### Computed minimum optical phonon frequency and heat capacity at 300 K in crystals that contain silicon

The following table gives the minimum optical phonon frequency and heat capacity at 300 K of 7 crystals that contain silicon. Every value in it was calculated with PBEsol in VASP 6.6.1.

```
crystal            min. optical phonon at Γ (cm⁻¹)  isobaric heat capacity at 300 K (J/(K·mol of atoms))
Hf3SiO8 (Immm)                                  49                                                  18.4
MoSi2 (P6_222)                                 193                                                  21.3
Si5Sn3 (P-4m2)                                  58                                                  22.0
SrCo2Si2 (I4/mmm)                              163                                                  22.5
ScCu2Si2 (I4/mmm)                              140                                                  22.6
Ru2Si (P-62m)                                   90                                                  22.8
SrPd2Si2 (I4/mmm)                              104                                                  24.1
```

Here heat capacity at 300 K and minimum optical phonon frequency do not follow each other in any obvious way.